Table of maximum atomic spin moment and band gap for crystals that contain titanium

Here are 9 crystals that contain titanium with their maximum atomic spin moment and band gap, calculated with r2SCAN+rVV10 using the unnamed code. The crystal structures were relaxed with r2SCAN before these calculations. Keep in mind that the mean atomic mass comes from the formula, not from the calculations.

| crystal | structure | max. spin moment of an atom (μB) | mean atomic mass (u) | band gap (eV) |
|---|---|---|---|---|
| TiNiO3 | R-3 | 1.627 | 30.9 | 2.16 |
| Ti2CoNiO6 | R3 | 2.515 | 30.9 | 1.40 |
| Ti2MnNiO6 | R3 | 3.996 | 30.5 | 1.27 |
| TiCoO3 | R-3 | 2.530 | 31.0 | 1.01 |
| TiFeCu2Se4 | I-42m | 3.294 | 68.3 | 0.55 |
| TiAlAg2 | P4/mmm | 1.056 | 72.6 | 0.00 |
| TiRuO4 | Cmmm | 1.140 | 35.5 | 0.00 |
| Ti4Al3CoCu8 | P4/mmm | 1.810 | 52.5 | 0.00 |
| Ti3CrCN3 | Cm | 2.074 | 31.2 | 0.00 |

Broadly speaking, a crystal with a larger band gap has a lower mean atomic mass, but the pattern is not strict. Compare TiFeCu2Se4 with Ti3CrCN3. The band gap of TiFeCu2Se4 is larger (0.55 eV against 0.00 eV), and still its mean atomic mass of 68.3 u is higher than that of Ti3CrCN3, which is 31.2 u. On average, the band gap is 1.61 eV for the 3 crystals that contain nickel and 0.26 eV for the others.

Calculations of this kind don't show whether all of these crystals can actually be made, and some of them exist only on paper.